# Data on lattice parameters a for crystals of the NiAs type

For 8 crystals of the NiAs type, the lattice parameters a were calculated with r2SCAN+SOC using the unnamed plane-wave code and are given below. The mean atomic mass requires no calculation, as the formula determines it.

```
crystal	a (Å)	mean atomic mass (u)
SrO	3.547	51.81
CoTe	3.864	93.27
ZrN	3.186	52.62
IrPb	4.165	199.71
AuBi	4.627	202.97
TaN	2.948	97.48
NbPt	4.046	143.99
NbCu	4.010	78.23
```

In most cases, the mean atomic mass is higher where the lattice parameter a is larger. Compared with TaN, SrO has a larger lattice parameter a, 3.547 Å against 2.948 Å, and nevertheless a lower mean atomic mass, 51.81 u against 97.48 u. NbPt and NbCu have nearly the same lattice parameter a (4.046 Å and 4.010 Å) but clearly different mean atomic masses (143.99 u and 78.23 u). Among these crystals, the lattice parameter a of AuBi is largest, at 4.627 Å. That of TaN is smallest, at 2.948 Å.